### Calculated density, formation energy and mean nearest-neighbour distance of crystals that contain lanthanum

For each of 12 crystals that contain lanthanum, the table shows the density, formation energy and mean nearest-neighbour distance. These are calculated values (WC, SIESTA).

| crystal | structure | density (g/cm³) | formation energy (eV/atom) | mean nearest-neighbour distance (Å) |
|---|---|---|---|---|
| LaNbPb2O6 | P4/mmm | 7.7 | -2.05 | 2.2541 |
| LaAgO2 | P6_3/mmc | 6.1 | -2.30 | 2.1309 |
| LiLaO2 | P6_3/mmc | 4.2 | -2.90 | 1.9587 |
| LaAsO4 | I4_1/a | 5.8 | -2.31 | 1.8601 |
| LaCuO2 | P6_3/mmc | 5.5 | -2.39 | 1.9602 |
| LaZn3C2 | P6/mmm | 7.4 | 0.56 | 2.3858 |
| La3TiO6 | P-62m | 4.6 | -3.17 | 2.1295 |
| LaPb3 | Cu3Au type | 10.7 | -0.48 | 3.4708 |
| LaSnPb2 | P4/mmm | 9.7 | -0.52 | 3.4376 |
| La4Pb3 | I-43d | 8.3 | -0.63 | 3.2537 |
| LaZn2SnAs | P4/nmm | 7.1 | -0.47 | 2.7290 |
| Li2La | cubic Laves | 3.4 | 0.11 | 3.1637 |

Ordering the crystals by rising mean nearest-neighbour distance puts them roughly in order of rising formation energy too. LaSnPb2 and LaZn3C2 run the other way. The mean nearest-neighbour distance of LaSnPb2, at 3.4376 Å, is larger than the 2.3858 Å of LaZn3C2, yet the formation energy of LaSnPb2 is lower, at -0.52 eV/atom against 0.56 eV/atom.